Calculated minimum direct gaps of crystals that contain tellurium

The table below gives the minimum direct gaps of 7 crystals that contain tellurium, calculated with LDA in SIESTA 5.4.2. Before these calculations, the crystal structures were relaxed with PBE+D3(BJ). The column of mean atomic mass follows directly from each formula rather than from the calculations.

| crystal | minimum direct gap (eV) | mean atomic mass (u) |
|---|---|---|
| W4TeS7 (P3m1) | 1.0 | 90.6 |
| Ga4TeSe3 (P3m1) | 0.3 | 80.4 |
| VReTeS3 (Pmn2_1) | 0.7 | 76.8 |
| BiSb3Te3Se3 (Pm) | 0.2 | 119.4 |
| MoTeSe (P3m1) | 0.7 | 100.8 |
| CaPTe3 (R-3) | 1.4 | 90.8 |
| ScInTeSe2 (R3m) | 1.2 | 89.1 |

Judged from this table, minimum direct gap and mean atomic mass are not related in any obvious manner. The mean minimum direct gap is 0.6 eV for the 4 crystals that contain selenium and 1.0 eV for the remainder. The largest minimum direct gap in the table belongs to CaPTe3, at 1.4 eV, and the smallest to BiSb3Te3Se3, at 0.2 eV.